**Lattice parameter a and density of crystals of space group Fm-3m**

The 8 crystals of space group Fm-3m in the table come with their lattice parameter a and density. These are PBEsol+D3(BJ)+ATM results from GPAW 26.7.0. Mean atomic masses were not calculated. They were taken from the formulas.

| crystal | a (Å) | mean atomic mass (u) | density (g/cm³) |
|---|---|---|---|
| Fe3Ge | 5.619 | 60 | 8.99 |
| Mn3Si | 5.549 | 48 | 7.50 |
| Ti3Ta | 6.359 | 81 | 8.38 |
| Ti3Al | 6.289 | 43 | 4.56 |
| Ti3Sn | 6.425 | 66 | 6.57 |
| Ta3Ru | 6.345 | 161 | 16.75 |
| Ti3Si | 6.136 | 43 | 4.94 |
| AlCu3 | 5.722 | 54 | 7.71 |

Of all entries, Ta3Ru has the highest density, 16.75 g/cm³. Ti3Al has the lowest one, 4.56 g/cm³. Crystals with a higher density mostly have a higher mean atomic mass as well. AlCu3 breaks the pattern when set beside Ti3Sn. Its density is higher (7.71 g/cm³ against 6.57 g/cm³). Its mean atomic mass, however, is lower (54 u against 66 u). Density is the mean atomic mass divided by the volume per atom. For Ti3Sn, the mean atomic mass is larger than for AlCu3. But the volume per atom is also larger: 16.6 Å³ against 11.7 Å³. That difference in volume is why Ti3Sn ends up less dense. Averaged over the 4 crystals that contain titanium, the density is 6.11 g/cm³. For the rest it is 10.24 g/cm³.